The table lists the maximum atomic spin moment and maximum gap near the Fermi level of 6 germanium vacancies in crystals that contain nitrogen, calculated with PBE in GPAW. The geometries come from a prior relaxation with PBEsol.

| crystal | crystal structure | defect | max. spin moment of an atom (μB) | max. gap near the Fermi level (eV) |
|---|---|---|---|---|
| Ge3N4 | P31c | Ge vacancy (site 1 of 2), cell of 27 atoms | 0.32 | 1.36 |
| SiGeN2O | Cm | Ge vacancy, cell of 29 atoms | 0.39 | 2.75 |
| SiGe4SnN8 | R3m | Ge vacancy (4-fold site), cell of 27 atoms | 0.30 | 0.84 |
| Zr3Ge3N8 | R3 | Ge vacancy, cell of 27 atoms | 0.18 | 1.64 |
| SiGe5N8 | Pm | Ge vacancy (site 4 of 5), cell of 27 atoms | 0.38 | 1.76 |
| Si3Ge3N8 | P-6 | Ge vacancy, cell of 27 atoms | 0.32 | 2.51 |

The maximum gap near the Fermi level ranges from 0.84 eV for the Ge vacancy in SiGe4SnN8 to 2.75 eV for the Ge vacancy in SiGeN2O. Maximum gap near the Fermi level and maximum atomic spin moment mostly change together, with larger maximum gaps near the Fermi level going along with larger maximum atomic spin moments. The Ge vacancy in Zr3Ge3N8 and the Ge vacancy in Ge3N4 go against this. The Ge vacancy in Zr3Ge3N8 has the larger maximum gap near the Fermi level (1.64 eV against 1.36 eV), yet its maximum atomic spin moment, 0.18 μB, is smaller than that of the Ge vacancy in Ge3N4, 0.32 μB.